**Formation energy, elastic constant C33, density and volume per atom of crystals of space group P-6m2**

Each row is one of 12 crystals of space group P-6m2, with its calculated formation energy, elastic constant C33, density and volume per atom. The method was PET-MAD-S 1.6+D3(BJ), and the program was UPET 0.3.1.

| crystal | formation energy (eV/atom) | C33 (GPa) | density (g/cm³) | volume per atom (Å³) |
|---|---|---|---|---|
| GaBN2 | 0.01 | 17.4 | 3.528 | 12.773 |
| MgZnPF | −1.50 | 171.4 | 3.430 | 16.901 |
| WMoSe2S2 | −0.87 | 57.3 | 7.251 | 19.155 |
| MoTeSe | −0.51 | 39.0 | 7.313 | 22.897 |
| MgZnSe2 | −1.02 | 79.1 | 4.478 | 22.955 |
| Ga4Se3S | −0.72 | 44.2 | 4.826 | 23.564 |
| Al4Se3S | −0.86 | 33.6 | 3.250 | 24.070 |
| GaSe | −0.69 | 36.7 | 5.064 | 24.379 |
| Y4As2S3 | −1.95 | 139.2 | 4.378 | 25.358 |
| WMoTe4 | −0.20 | 39.1 | 8.502 | 25.722 |
| Y4As2Se3 | −1.70 | 122.5 | 4.965 | 27.590 |
| GaInTeSe | −0.56 | 35.7 | 5.461 | 29.732 |

Crystals with a higher formation energy tend to have a lower elastic constant C33. WMoTe4 and Al4Se3S go against this. WMoTe4 has the higher formation energy (−0.20 eV/atom against −0.86 eV/atom) but the higher elastic constant C33 (39.1 GPa against 33.6 GPa). The elastic constant C33 ranges from 17.4 GPa for GaBN2 to 171.4 GPa for MgZnPF. Split the table. The 4 crystals that contain gallium average 33.5 GPa in elastic constant C33, the remaining ones 85.2 GPa.